For 20 arsenic-doped crystals, the substitution energy and maximum gap near the Fermi level have been calculated with PBE, using VASP 6.6.1. The results are collected in the table below.

```
crystal      crystal structure                                                               defect  substitution energy (eV)  max. gap near the Fermi level (eV)
Si2N2O                  Cmc2_1                                           As-doped, cell of 30 atoms                      6.74                                 2.8
TaCu3S4                  P-43m                                           As-doped, cell of 32 atoms                      1.93                                 1.7
LiGaS2                   I-42d                                           As-doped, cell of 32 atoms                      2.38                                 1.7
ZnS                zinc blende                                           As-doped, cell of 32 atoms                      2.52                                 1.7
CaS                       R-3m  As-doped, +1.2% biaxial strain in the (111) plane, cell of 32 atoms                      3.38                                 1.6
Li3LaSeC                  P3m1                                           As-doped, cell of 24 atoms                      1.84                                 1.5
Al2S3                     P6_1                                           As-doped, cell of 30 atoms                      2.54                                 1.4
NaGe3P3                 Pmc2_1                                           As-doped, cell of 28 atoms                      0.06                                 1.1
GaN                zinc blende                                           As-doped, cell of 54 atoms                      3.10                                 0.9
ScGa2N3                 P6_3mc                                           As-doped, cell of 48 atoms                      1.78                                 0.8
Zn3Cd3Se2S4               P3m1                                           As-doped, cell of 36 atoms                      2.28                                 0.7
VCoSi             half-Heusler                                           As-doped, cell of 24 atoms                      0.48                                 0.6
ZnCdTeSe                   R3m                                           As-doped, cell of 28 atoms                      1.91                                 0.6
Si9Ge                      I-4                                           As-doped, cell of 40 atoms                      0.44                                 0.6
Si4Ge                     R-3m                                           As-doped, cell of 30 atoms                      0.55                                 0.5
Zn5HgSe3S3                P3m1                                           As-doped, cell of 36 atoms                      1.48                                 0.5
Li3SbTe4                 P-43m                                           As-doped, cell of 32 atoms                      1.67                                 0.4
Cd5Te4Se                   R3m                                           As-doped, cell of 40 atoms                      1.46                                 0.3
Si2Ge                       Cm                                           As-doped, cell of 36 atoms                      0.50                                 0.3
Pb4SeS3                   R-3m                                           As-doped, cell of 32 atoms                      1.63                                 0.2
```

A higher substitution energy is, for the most part, accompanied by a larger maximum gap near the Fermi level. The comparison of As-doped Li3SbTe4 with As-doped NaGe3P3 runs against this tendency. Although the substitution energy of As-doped Li3SbTe4 is higher, at 1.67 eV compared with 0.06 eV, its maximum gap near the Fermi level of 0.4 eV is smaller than the 1.1 eV of As-doped NaGe3P3. An almost identical substitution energy, 1.93 eV for As-doped TaCu3S4 and 1.91 eV for As-doped ZnCdTeSe, does not lead to a similar maximum gap near the Fermi level. The values are 1.7 eV and 0.6 eV. The maximum gap near the Fermi level ranges from 0.2 eV for As-doped Pb4SeS3 to 2.8 eV for As-doped Si2N2O. The defects treated here are neutral. The energies correspond to atoms exchanged with the pure elements.